# Calculated elastic constant C44 and minimum direct gap of crystals that contain nitrogen

This table gives calculated elastic constant C44 and minimum direct gap for 10 crystals that contain nitrogen. The method is PBEsol, and the calculations were done in Quantum ESPRESSO.

```
crystal,structure,C44 (GPa),minimum direct gap (eV)
ScNO4,I4_1/amd,72.6,3.44
Si3N4,Fd-3m,331.9,3.31
Sc2AlGa3N6,P31m,69.9,2.48
YAl2InN4,P-42m,63.3,1.86
AlIn3N4,Pm-3m,146.6,1.64
InSiCN,P3m1,72.8,1.55
Ca2BeN2,I4/mmm,18.5,1.07
Au4BrN,P-43m,3.6,1.04
SrZrN2,R-3m,107.3,0.66
Sc3GaN4,I4/mmm,161.2,0.46
```

The elastic constant C44 is highest for Si3N4, at 331.9 GPa, and lowest for Au4BrN, at 3.6 GPa. Knowing the minimum direct gap of a crystal here says little about its elastic constant C44.